Crystals of space group Imm2: bulk modulus and transverse speed of sound

The table listed the bulk modulus and transverse speed of sound of 11 crystals of space group Imm2, calculated with PBEsol in GPAW.

```
crystal,bulk modulus (GPa),transverse speed of sound (km/s)
Cd3Te2Se,45.4,1.6
ZnCdHgSe3,56.0,1.7
TaNbBi2,124.9,2.0
ZnCd2S3,65.5,2.2
Al2InSb3,48.6,2.3
In3AsP2,64.2,2.5
In2BSbAs2,63.1,2.5
Al3SbAsP,69.3,3.2
Al5As4P,75.1,3.4
Nb2AsP,190.5,3.8
SiGe2SnO8,236.1,4.6
```

SiGe2SnO8 showed the highest transverse speed of sound in the table (4.6 km/s), while the lowest transverse speed of sound, 1.6 km/s, was found for Cd3Te2Se. The table showed a tendency for crystals of higher transverse speed of sound to have a higher bulk modulus.

The tendency did not hold for In3AsP2 and TaNbBi2. With a higher transverse speed of sound (2.5 km/s against 2.0 km/s), In3AsP2 nevertheless had the lower bulk modulus of the two (64.2 GPa against 124.9 GPa). In2BSbAs2 and ZnCd2S3 likewise did not follow the tendency: with 2.5 km/s against 2.2 km/s, In2BSbAs2 had the higher transverse speed of sound, while its bulk modulus was lower, at 63.1 GPa against 65.5 GPa for ZnCd2S3.